Outward shift of the neighbours, maximum gap near the Fermi level and maximum shift of a host atom of point defects in crystals that contain antimony

The table lists outward shift of the neighbours, maximum gap near the Fermi level and maximum shift of a host atom for 11 point defects in crystals that contain antimony, calculated with r2SCAN in VASP.

| crystal | crystal structure | defect | mean outward shift of neighbours (Å) | max. gap near the Fermi level (eV) | max. shift of a host atom (Å) |
|---|---|---|---|---|---|
| CsSbP2O8 | P-3 | P vacancy, cell of 35 atoms | −0.61 | 1.8 | 2.47 |
| Al3Sb2P | Imm2 | P-on-Sb antisite, cell of 30 atoms | −0.21 | 1.3 | 0.23 |
| Al2InSb3 | Cm | In vacancy (site 1 of 2), cell of 23 atoms | −0.19 | 0.9 | 0.26 |
| Al3GaSb2As2 | Pm | As-on-Sb antisite (site 2 of 2), cell of 32 atoms | −0.14 | 0.7 | 0.15 |
| Al2Ga2Sb3As | Pm | Ga-on-Sb antisite (site 1 of 3), cell of 32 atoms | −0.14 | 0.3 | 0.21 |
| Al3InSb2AsP | Pmm2 | Al-on-In antisite, cell of 32 atoms | −0.14 | 0.9 | 0.14 |
| AlGaIn2Sb4 | P-4m2 | Ga-on-In antisite, cell of 32 atoms | −0.13 | 0.4 | 0.13 |
| B2SbAs | R3m | B vacancy (next to 3 As and 1 Sb), cell of 31 atoms | 0.01 | 0.5 | 0.13 |
| BiSbSe3 | – | Bi vacancy, sheet, cell of 34 atoms | 0.08 | 1.1 | 0.29 |
| CoSbS | P2_13 | Sb-on-S antisite, cell of 24 atoms | 0.12 | 0.4 | 0.14 |
| Al3Ga2In2Sb7 | R3m | In-on-Al antisite (site 3 of 3), cell of 42 atoms | 0.12 | 0.4 | 0.14 |

As a tendency, maximum gap near the Fermi level is larger in crystals whose maximum shift of a host atom is larger. The tendency does not hold for the Ga-on-Sb antisite in Al2Ga2Sb3As and the B vacancy in B2SbAs. Although the maximum shift of a host atom of the Ga-on-Sb antisite in Al2Ga2Sb3As (0.21 Å) is larger than that of the B vacancy in B2SbAs (0.13 Å), its maximum gap near the Fermi level (0.3 eV) is smaller than that of the B vacancy in B2SbAs (0.5 eV).

Maximum gap near the Fermi level ranges from 0.3 eV for the Ga-on-Sb antisite in Al2Ga2Sb3As to 1.8 eV for the P vacancy in CsSbP2O8. Crystals that contain phosphorus (3 of them) average 1.3 eV in maximum gap near the Fermi level. The remaining crystals average 0.6 eV.